### Computed work function and surface energy for films with (10-10) faces

We calculated the work function and surface energy of 17 films with (10-10) faces with PBE, using SIESTA, and list them in the following table.

| crystal | crystal structure | film | work function (eV) | surface energy (J/m²) |
|---|---|---|---|---|
| Hf2S(10-10) | P6_3/mmc | 8.8 Å | 3.43 | 2.206 |
| CoGe2(10-10) | CdI2 type | 10.5 Å | 4.23 | 0.517 |
| Zr3Te2S(10-10) | R32 | 5.5 Å | 3.77 | 0.873 |
| Ba4CdHgSn2(10-10) | R-3m | 8.7 Å | 1.75 | 0.705 |
| HfMoP(10-10) | P-62m | 6.0 Å | 3.59 | 2.324 |
| Ni(10-10) | hcp | 8.6 Å | 4.59 | 2.413 |
| HfNi2Sb(10-10) | P6_3/mmc | 7.3 Å | 3.50 | 2.085 |
| PtRh(10-10) | R-3m | 3.9 Å | 5.16 | 2.184 |
| Al6Co2CuIr3(10-10) | P-3m1 | 3.6 Å | 4.15 | 2.346 |
| GaAg2(10-10) | P-62m | 6.8 Å | 4.34 | 0.850 |
| InCuO2(10-10) | R-3m | 5.7 Å | 5.49 | 1.247 |
| HfTa2C3(10-10) | P-3m1 | 8.3 Å | 4.13 | 3.763 |
| FeNi(10-10) | R-3m | 4.4 Å | 4.32 | 2.505 |
| Co2Pd(10-10) | CdI2 type | 6.8 Å | 4.43 | 2.172 |
| CaAg4Bi2(10-10) | R-3m | 4.2 Å | 3.58 | 0.719 |
| ZrAl2(10-10) | P6_3/mmc | 13.7 Å | 3.46 | 1.766 |
| Zn(10-10) | hcp | 13.8 Å | 3.44 | 1.118 |

Compared across the table, work function and surface energy follow no evident pattern. The work function is largest for InCuO2(10-10), at 5.49 eV, and smallest for Ba4CdHgSn2(10-10), at 1.75 eV.